C-axis Drude plasma energy, density of states near the Fermi level and product of resistivity and mean free path for a set of crystals that contain niobium

For 9 crystals that contain niobium, c-axis Drude plasma energy, density of states near the Fermi level and product of resistivity and mean free path were computed at the PBE level using VASP and are summarized in the table.

| crystal | structure | c-axis Drude plasma energy (eV) | DOS within 0.2 eV of the Fermi level (states/eV per atom) | resistivity × mean free path (×10⁻¹⁶ Ω m²) |
|---|---|---|---|---|
| NbWSi2Ge2 | P4mm | 2.2 | 0.27 | 21.5 |
| NbC | NiAs type | 7.2 | 0.47 | 9.9 |
| Zr2NbCN2 | I4mm | 3.7 | 0.32 | 9.2 |
| TaNbMo | I4mm | 5.7 | 0.94 | 6.7 |
| NbNi3 | I4/mmm | 3.3 | 0.44 | 13.6 |
| Ta2NbN3 | P-6 | 3.2 | 0.11 | 33.8 |
| NbW4 | I4/mmm | 5.6 | 0.35 | 12.3 |
| HfNb2CN2 | I4mm | 1.8 | 0.30 | 8.3 |
| HfNb2N3 | I4/mmm | 2.3 | 0.41 | 7.4 |

The c-axis Drude plasma energy ranges from 1.8 eV for HfNb2CN2 to 7.2 eV for NbC. Crystals with a higher density of states near the Fermi level tend to have a higher c-axis Drude plasma energy.

NbNi3 deviates from this trend: its density of states near the Fermi level (0.44 states/eV per atom) exceeds that of NbW4 (0.35 states/eV per atom), yet its c-axis Drude plasma energy (3.3 eV) is lower than that of NbW4 (5.6 eV). The tendency is also broken by HfNb2CN2 relative to Ta2NbN3: density of states near the Fermi level of 0.30 states/eV per atom against 0.11 states/eV per atom, but c-axis Drude plasma energy of 1.8 eV against 3.2 eV, so the c-axis Drude plasma energy of HfNb2CN2 is lower despite its higher density of states near the Fermi level. The c-axis Drude plasma energy averages 2.8 eV over the 4 entries that contain nitrogen and 4.8 eV over all other entries.